Calculations with LDA in Quantum ESPRESSO were carried out for 19 crystals of two elements, and the resulting density and volume per atom are tabulated below. Mean atomic masses are taken from the chemical formula and are not results of the calculations.

| crystal | mean atomic mass (u) | density (g/cm³) | volume per atom (Å³) |
|---|---|---|---|
| MnW3 (R-3m) | 151.6 | 17.58 | 14.32 |
| ScAu2 (I4/mmm) | 146.3 | 14.05 | 17.29 |
| Hf4Nb3 (Imm2) | 141.8 | 12.29 | 19.17 |
| HfH2 (fluorite) | 60.2 | 11.96 | 8.36 |
| PbO (P4/nmm) | 111.6 | 9.80 | 18.92 |
| In3Pd2 (P-3m1) | 111.5 | 9.76 | 18.96 |
| BeRh (CsCl type) | 56.0 | 9.11 | 10.20 |
| HfSe2 (fluorite) | 112.1 | 8.47 | 22.00 |
| In2O3 (R-3c) | 55.5 | 7.50 | 12.30 |
| Ga3Te (Fm-3m) | 84.2 | 6.77 | 20.64 |
| FeN (zinc blende) | 34.9 | 6.53 | 8.88 |
| ScNi (CsCl type) | 51.8 | 5.89 | 14.62 |
| AlIn (P4/mmm) | 70.9 | 5.73 | 20.55 |
| GaAs (wurtzite) | 72.3 | 5.44 | 22.06 |
| GeF2 (fluorite) | 36.9 | 4.72 | 12.98 |
| GeF2 (P2_12_12_1) | 36.9 | 4.35 | 14.07 |
| SiGe (P-3m1) | 50.4 | 4.03 | 20.77 |
| SiC (Imm2) | 20.0 | 3.02 | 11.02 |
| MgC2 (rutile) | 16.1 | 2.20 | 12.16 |

The mean atomic mass mostly increases along with the density. HfH2 does not follow this tendency. Compared with HfSe2, it has the higher density (11.96 g/cm³ against 8.47 g/cm³), but the lower mean atomic mass (60.2 u against 112.1 u). The lower density of HfSe2 despite its heavier atoms follows from the volume per atom, which is 22.00 Å³ for HfSe2 compared with 8.36 Å³ for HfH2. The extra volume more than offsets the extra mass. In2O3 is also an exception. Although a higher density is recorded for In2O3 than for GaAs (7.50 g/cm³ vs. 5.44 g/cm³), a lower mean atomic mass is obtained for it (55.5 u vs. 72.3 u). The atoms of GaAs occupy more volume than those of In2O3 (22.06 Å³ against 12.30 Å³). This is why GaAs is the less dense crystal, even though its atoms are heavier. MnW3 has the highest density of the table, 17.58 g/cm³, and MgC2 the lowest, 2.20 g/cm³.